### Debye temperature, density, elastic constant C33 and Poisson's ratio for a set of crystals that contain tin

The Debye temperature, density, elastic constant C33 and Poisson's ratio of 9 crystals that contain tin were calculated with MACE at the MACE-MPA-0 level and are collected in the table.

```
crystal,structure,elastic Debye temperature (K),density (g/cm³),C33 (GPa),Poisson's ratio
AuPdSn2,P-31m,174,10.106,158.7,0.380
AuRhSn2,P-3m1,200,10.487,199.4,0.370
Ta3Mn3Sn2,P-6m2,224,11.364,167.2,0.357
SnO2,I4_1/amd,370,5.909,155.6,0.342
GdPtSn2,P4/mmm,200,10.822,107.2,0.332
Ge3Sn3N8,P-6,398,5.537,247.5,0.327
Ge4SnSe5,R-3m,262,5.662,80.9,0.288
LiAlSn2O6,R3,551,5.581,249.7,0.275
SrLiSn,P6_3/mmc,230,4.077,39.9,0.180
```

The Poisson's ratio generally follows the density: where one is higher, the other is usually higher. One exception is Ta3Mn3Sn2, whose density of 11.364 g/cm³ is higher than the 10.106 g/cm³ of AuPdSn2, whilst its Poisson's ratio, 0.357, is lower than 0.380.